**Point defects in crystals that contain sulfur and their maximum shift of a host atom, defect formation energy and gap between filled and empty levels**

The table below gives the maximum shift of a host atom, defect formation energy and gap between filled and empty levels of 7 point defects in crystals that contain sulfur. All values come from PBE+D3(BJ) calculations carried out in VASP.

```
crystal    crystal structure                                                      defect  max. shift of a host atom (Å)  defect formation energy (eV)  gap between filled and empty levels (eV)
WMoTeS3                 Imm2            W-on-Mo antisite (site 2 of 2), cell of 24 atoms                           0.01                         0.163                                     0.205
W3Se2S4                 P3m1                   S vacancy (site 1 of 4), cell of 35 atoms                           0.06                         3.561                                     0.306
GeSnSe3S                  Pm  Sn-on-Ge antisite (next to 1 S and 5 Se), cell of 24 atoms                           0.10                        -0.642                                     0.063
ZrSnSe2S2               P3m1                         Zr-on-Sn antisite, cell of 24 atoms                           0.13                        -2.643                                     0.125
GaInS2                   R3m                                Ga vacancy, cell of 27 atoms                           1.23                         2.424                                     0.000
Al4Se3S                 P3m1                           Al interstitial, cell of 33 atoms                           1.52                         1.986                                     0.000
CuBiSCl2                Cmcm                           Bi interstitial, cell of 31 atoms                           1.57                         3.213                                     0.000
```

A larger maximum shift of a host atom tends to go with a smaller gap between filled and empty levels in this table. One exception concerns the S vacancy in W3Se2S4 and the W-on-Mo antisite in WMoTeS3: the S vacancy in W3Se2S4 has the larger maximum shift of a host atom, 0.06 Å compared with 0.01 Å, but its gap between filled and empty levels, 0.306 eV, is larger than the 0.205 eV of the W-on-Mo antisite in WMoTeS3. The defects are neutral, and their energies refer to atoms exchanged with the pure elements.